Computed density and lattice parameter a across crystals with the rock-salt structure

The table below lists density and lattice parameter a for 16 crystals with the rock-salt structure, all calculated at the PBEsol+D3(BJ) level with GPAW 26.7.0.

```
crystal,density (g/cm³),a (Å)
LiH,0.90,3.89
KCl,2.16,6.12
LiCl,2.30,4.96
NaCl,2.33,5.50
MgS,2.80,5.12
KBr,2.99,6.42
CaO,3.51,4.73
BaS,4.55,6.28
AgCl,6.12,5.38
FeO,6.26,4.24
SnTe,6.92,6.18
NiO,7.06,4.13
SnAs,7.18,5.64
CdO,8.47,4.65
HfN,14.27,4.47
TaC,14.93,4.41
```

At 6.42 Å, the lattice parameter a of KBr is the largest in the set, while LiH comes lowest with 3.89 Å. In this table, density and lattice parameter a show no clear relation to each other.